## Crystals of space group P4/mmm that contain nitrogen, calculated Poisson's ratio, elastic constant C33 and Young's modulus

For 10 crystals of space group P4/mmm that contain nitrogen, the table gives the Poisson's ratio, elastic constant C33 and Young's modulus, as calculated with MACE-MPA-0 in MACE 0.3.16.

| crystal | Poisson's ratio | C33 (GPa) | Young's modulus (GPa) |
|---|---|---|---|
| HfNbCN | 0.2716 | 560.77 | 422 |
| HfVCN | 0.2279 | 550.84 | 399 |
| ZrHf3N4 | 0.2995 | 505.76 | 329 |
| Zr2Ta2PC2N | 0.2733 | 563.76 | 324 |
| NbCrCN | 0.2808 | 460.43 | 276 |
| YAlN2 | 0.2293 | 287.62 | 274 |
| HfNbN2 | 0.3556 | 546.08 | 254 |
| NbCrN2 | 0.3861 | 452.79 | 155 |
| LaMgNO | 0.2545 | 193.90 | 147 |
| Li5ZrAs2N | 0.2382 | 191.16 | 101 |

Young's modulus and elastic constant C33 mostly rise together: a higher Young's modulus usually means a higher elastic constant C33. This does not hold for HfVCN and Zr2Ta2PC2N. The Young's modulus of HfVCN, 399 GPa, exceeds the 324 GPa of Zr2Ta2PC2N, but the elastic constant C33 of HfVCN is lower: 550.84 GPa against 563.76 GPa. The calculations say nothing about whether every one of these crystals can be made. Some have only been described on paper.